Below are formation energy and volume per atom of 9 crystals that contain tin, calculated with MACE-MPA-0 using MACE 0.3.16. Mean atomic masses are from the formulas, not from the runs.

| crystal | structure | formation energy (eV/atom) | volume per atom (Å³) | mean atomic mass (u) |
|---|---|---|---|---|
| Cu2AuPdSn2 | P4/nmm | −0.18 | 18.0 | 111.3 |
| Ge3SnSe4 | Pm-3m | −0.25 | 23.9 | 81.6 |
| CoNiSnS4 | Cm | −0.33 | 18.6 | 52.1 |
| InAgSnO4 | Pmc2_1 | −1.28 | 13.6 | 57.9 |
| Al4SiSnO10 | Amm2 | −2.79 | 10.4 | 25.9 |
| Ba2SrSn3O9 | P4/mmm | −2.33 | 14.4 | 57.5 |
| LiSn2BiO6 | P4/mmm | −1.53 | 13.4 | 54.9 |
| YMn6Ge2Sn4 | P6/mmm | −0.26 | 17.0 | 79.9 |
| CuAuSn2 | P3m1 | −0.11 | 21.6 | 124.5 |

The volume per atom and the formation energy tend to move together: larger volume per atom, higher formation energy. An exception: Ge3SnSe4 has a larger volume per atom than Cu2AuPdSn2 (23.9 Å³, 18.0 Å³), and still its formation energy is lower (−0.25 eV/atom, −0.18 eV/atom). Averaged over the 4 crystals that contain oxygen, the volume per atom is 12.9 Å³, against 19.8 Å³ for the rest. Ge3SnSe4 has the largest volume per atom (23.9 Å³), Al4SiSnO10 the smallest (10.4 Å³).